Crystals that contain arsenic: Poisson's ratio, longitudinal speed of sound, estimated Vickers hardness and band gap

The table lists Poisson's ratio, longitudinal speed of sound, estimated Vickers hardness and band gap for 11 crystals that contain arsenic. All values were calculated with PBEsol in the unnamed code.

| crystal | structure | Poisson's ratio | longitudinal speed of sound (km/s) | estimated Vickers hardness (GPa) | band gap (eV) |
|---|---|---|---|---|---|
| AlGa2As2N | P3m1 | 0.3095 | 5.3 | 5.84 | 0.000 |
| In5SbAs4 | Imm2 | 0.2934 | 3.9 | 3.79 | 0.000 |
| AlGa5As3PN2 | Pm | 0.2805 | 5.5 | 7.05 | 0.000 |
| GaIn3As2P2 | P-4m2 | 0.2837 | 4.5 | 4.83 | 0.171 |
| Al4Sb3As | Amm2 | 0.2705 | 4.9 | 4.67 | 0.450 |
| B3SbAsP | Cm | 0.1580 | 7.6 | 18.09 | 0.580 |
| AlB5As2P4 | Cm | 0.1846 | 8.9 | 16.59 | 0.614 |
| Al5SbAs4 | Imm2 | 0.2687 | 5.5 | 5.58 | 0.826 |
| Al2Ga4As3P3 | P3m1 | 0.2558 | 5.7 | 6.79 | 0.982 |
| Ga7As3P4 | R3 | 0.2417 | 5.5 | 7.36 | 1.198 |
| B6AsN5 | P31m | 0.1466 | 12.8 | 42.61 | 3.450 |

At the top of the range in Poisson's ratio stands AlGa2As2N with 0.3095. At the bottom stands B6AsN5 with 0.1466. As a rule, the entries with a higher Poisson's ratio are those with a lower longitudinal speed of sound. The trend does not hold for AlGa2As2N and GaIn3As2P2. Although the Poisson's ratio of AlGa2As2N is higher (0.3095 versus 0.2837), its longitudinal speed of sound is higher (5.3 km/s versus 4.5 km/s). A mean Poisson's ratio of 0.1631 holds for the 3 crystals that contain boron, against 0.2755 for the rest.